Calculations with LDA in GPAW gave the band gaps shown here. The table contains 15 crystals of space group Pm that contain sulfur. These calculations start from structures relaxed with rev-vdW-DF2. No calculation was needed for the mean atomic mass. The formula determines it.

| crystal | band gap (eV) | mean atomic mass (u) |
|---|---|---|
| Ge2Sb4Te5S3 | 0.000 | 97.61 |
| Pb4TeSeS2 | 0.510 | 137.44 |
| Ge8Te2Se3S3 | 0.309 | 73.08 |
| Ge8Se7S | 0.613 | 72.87 |
| Ge3PbTe2SeS | 0.289 | 98.92 |
| WMoSeS3 | 0.861 | 75.82 |
| Sn8Te2Se3S3 | 0.344 | 96.12 |
| GeSnSb4Te5S3 | 0.000 | 100.90 |
| ZnSnS2 | 0.000 | 62.05 |
| MnGeSeS | 0.000 | 59.65 |
| TiSn3S8 | 0.000 | 55.04 |
| Pb8Te2Se3S3 | 0.305 | 140.37 |
| Cd2Sn2Se3S | 0.000 | 91.40 |
| Cd4Te2SeS | 0.000 | 101.98 |
| Sn8Te2Se5S | 0.497 | 101.99 |

In the series Ge8Te2Se3S3 0.309 eV, Sn8Te2Se3S3 0.344 eV, Pb8Te2Se3S3 0.305 eV, only one element changes, moving down its group. The band gap rises at some steps and falls at others. The band gap and the mean atomic mass show no clear relation in this table. The band gap is almost equal for Ge8Te2Se3S3 (0.309 eV) and Pb8Te2Se3S3 (0.305 eV). The mean atomic mass is 73.08 u for Ge8Te2Se3S3 and 140.37 u for Pb8Te2Se3S3. Band gaps calculated with LDA are usually smaller than measured ones. These calculations do not tell whether each crystal can be made. A few of them have only been described on paper.